**Results for crystals that contain oxygen: band gap and effective electron mass**

We calculate the band gap and effective electron mass of 8 crystals that contain oxygen with PBEsol+D3(BJ), using VASP, and collect the values in the table below. For the structures, we rely on a prior relaxation with r2SCAN.

| crystal | band gap (eV) | electron mass (mₑ) |
|---|---|---|
| MgZnCdO3 (Cm) | 0.9 | 0.19 |
| BaSn2PbO6 (P4/mmm) | 1.1 | 0.23 |
| CaMg2ZnCd2O6 (Cm) | 1.2 | 0.25 |
| BaCaSn2O6 (P4/mmm) | 1.2 | 0.19 |
| Sr2SiGeO6 (Fm-3m) | 1.3 | 0.24 |
| CaMgCdO3 (C2/m) | 1.7 | 0.32 |
| Al3InO6 (R-3) | 3.8 | 0.37 |
| CsRbBr2O6 (R3m) | 4.0 | 0.87 |

Crystals with a larger band gap tend to have a larger effective electron mass as well, though the relation is not strict. Compared with BaSn2PbO6, BaCaSn2O6 has a larger band gap, 1.2 eV against 1.1 eV, but an effective electron mass that is smaller, 0.19 mₑ against 0.23 mₑ.

Measured band gaps are usually larger than those that PBEsol+D3(BJ) gives.